## Calculated distance to the site's neighbours and change in volume per atom of point defects in crystals that contain silver

The table below lists the distance to the site's neighbours and change in volume per atom of 15 point defects in crystals that contain silver, calculated with LDA in VASP.

```
crystal     crystal structure                                              defect  mean distance to neighbours (Å)  change in volume (%)
BaZrAg2Sb4               P4mm                          Hf-doped, cell of 32 atoms                           3.1665                  -0.1
YAg2                   I4/mmm                          La-doped, cell of 27 atoms                           3.0485                   1.5
Ag3Bi              Cu3Au type                          Cd-doped, cell of 32 atoms                           2.9063                  -1.5
Ba2AgAuBi2              P-6m2                          Mg-doped, cell of 24 atoms                           2.8701                  -0.2
LiAgCl2              I4_1/amd                          Hg-doped, cell of 32 atoms                           2.8333                   2.5
LiAg7                   Fm-3m                          Au-doped, cell of 32 atoms                           2.8227                   0.2
Ag                   P6_3/mmc                          Pd-doped, cell of 36 atoms                           2.8158                  -0.5
AlAg                  WC type  5.56% Si, −0.8% biaxial strain in the (0001) plane                           2.8112                   0.2
Li2AlAg                 F-43m                          Pb-doped, cell of 32 atoms                           2.7877                   2.5
GaInAg2Te4                I-4                          Ge-doped, cell of 32 atoms                           2.7047                   0.8
Al6CuAg                P4/mmm                          Fe-doped, cell of 32 atoms                           2.6894                  -1.2
AgInTe2                 P-4m2                          Si-doped, cell of 32 atoms                           2.5907                  -1.0
Mg2Cu3Ag                 R-3m                                            16.7% Au                           2.5834                   4.2
Ag2O                    Pn-3m                           F-doped, cell of 24 atoms                           2.1572                   2.9
InAgO2                   R-3m                          Ga-doped, cell of 28 atoms                           1.9997                  -2.9
```

With a change in volume per atom of 4.2 %, Mg2Cu3Ag with 16.7% Au stands at the top of the set. Ga-doped InAgO2 stands at the bottom, with -2.9 %. Within this set, the distance to the site's neighbours offers no reliable guide to the change in volume per atom.